Results for crystals of three elements: densities

VASP was used with AM05 to calculate the densities of 16 crystals of three elements. The table gives the results. Mean atomic mass depends only on the formula. It is not a result of the calculations.

```
crystal,structure,density (g/cm³),mean atomic mass (u)
BPO4,I-4,2.69,17.6
KNbO3,cubic perovskite,4.71,36.0
Ti3AlC,Pm-3m,4.28,36.5
MgGeP2,I-42d,3.00,39.7
BaTiO3,Amm2,5.97,46.6
SrAlSi,P-6m2,3.26,47.6
PbTiO3,cubic perovskite,8.32,60.6
LaRuSi3,I4mm,6.12,64.8
SrAuSi3,I4mm,6.47,73.8
CeRh3B2,P6/mmm,10.08,78.4
CaPd2Ge2,I4/mmm,7.19,79.6
LaRu2P2,I4/mmm,7.88,80.6
BaZn2As2,I4/mmm,6.16,83.6
LaRh3C,Pm-3m,10.39,91.9
LaRhGe3,I4mm,7.91,91.9
PtTeSe,P3m1,10.12,133.9
```

The density is highest for LaRh3C and lowest for BPO4. The values are 10.39 g/cm³ and 2.69 g/cm³. The density tends to follow the mean atomic mass. It is mostly higher where the mean atomic mass is higher. BaZn2As2 and PbTiO3 break the tendency. With 83.6 u, the mean atomic mass of BaZn2As2 is higher than the 60.6 u of PbTiO3. Its density, 6.16 g/cm³, is lower than the 8.32 g/cm³ of PbTiO3. BaZn2As2 has the heavier atoms, yet it is the less dense of the two. Its atoms take up more room: 22.53 Å³ per atom against 12.09 Å³ for PbTiO3. That accounts for it, since density is mean atomic mass over volume per atom. Of the crystals listed, 3 contain rhodium. Their density averages 9.46 g/cm³, against 5.86 g/cm³ for the others.